# Young's modulus, static permittivity and elastic constant C12 computed for crystals with the half-Heusler structure

The Young's modulus, static permittivity and elastic constant C12 given here for 12 crystals with the half-Heusler structure are results of PBEsol calculations carried out with Quantum ESPRESSO 7.5.

| crystal | Young's modulus (GPa) | static relative permittivity | C12 (GPa) |
|---|---|---|---|
| TiIrSb | 178 | 26 | 133.04 |
| CsKSe | 14 | 7 | 9.99 |
| TiPtGe | 172 | 24 | 140.29 |
| CsKTe | 12 | 7 | 8.88 |
| HfPdGe | 158 | 22 | 123.36 |
| ZrPtSi | 180 | 20 | 132.76 |
| ZrRhAs | 168 | 23 | 130.14 |
| ZrPtGe | 172 | 21 | 127.31 |
| CsKS | 16 | 7 | 11.19 |
| LiAlC | 312 | 12 | 16.44 |
| BaHF | 61 | 9 | 31.60 |
| HfPtGe | 174 | 20 | 132.86 |

- The static permittivity mostly increases along with the elastic constant C12.
- This does not hold for ZrPtSi and HfPdGe. The elastic constant C12 of ZrPtSi is higher, 132.76 GPa against 123.36 GPa, while its static permittivity is lower, 20 against 22.
- HfPtGe and ZrRhAs also run counter to the tendency, since for HfPtGe a higher elastic constant C12 (132.86 GPa vs. 130.14 GPa for ZrRhAs) is accompanied by a lower static permittivity (20 vs. 23 for ZrRhAs).
- The series TiPtGe 24, ZrPtGe 21, HfPtGe 20 follows one element down its group, and the static permittivity is lower at each step.